**Crystals that contain titanium: computed volume per atom, transverse speed of sound and longitudinal speed of sound**

The calculations covered 11 crystals that contain titanium. They were done in SevenNet 0.13.0 with SevenNet-l3i5+D3(BJ). The table records the volume per atom, transverse speed of sound and longitudinal speed of sound for each.

```
crystal,structure,volume per atom (Å³),transverse speed of sound (km/s),longitudinal speed of sound (km/s)
HfTiSe4,Pc,21.02,1.99,3.940
TiSnO3,P4mm,13.32,2.63,4.688
SrTi2PbO6,Amm2,12.36,3.17,5.568
Ti2N2O,Cmc2_1,16.28,2.57,5.692
Ba2TiPbO6,Fm-3m,14.46,3.33,5.872
Ba3HfTi2O9,Amm2,13.75,3.50,5.956
BaSrTiSnO6,I-4,13.22,3.71,6.640
Mg2HfTiO6,R3,10.85,3.68,6.768
ZrTiZn2O6,R3,11.12,3.39,6.980
Y4HfTi3O14,R-3m,12.11,4.07,7.463
MgTi2NiO6,R3,10.25,4.05,7.785
```

Longitudinal speed of sound and transverse speed of sound tended to rise together. A higher longitudinal speed of sound usually came with a higher transverse speed of sound. The tendency failed for ZrTiZn2O6 and BaSrTiSnO6. ZrTiZn2O6 had a higher longitudinal speed of sound (6.980 km/s against 6.640 km/s). But its transverse speed of sound of 3.39 km/s was lower than the 3.71 km/s of BaSrTiSnO6. The transverse speed of sound was highest for Y4HfTi3O14 (4.07 km/s) and lowest for HfTiSe4 (1.99 km/s).

Not all of these crystals are known to be makeable. Some exist only as calculations.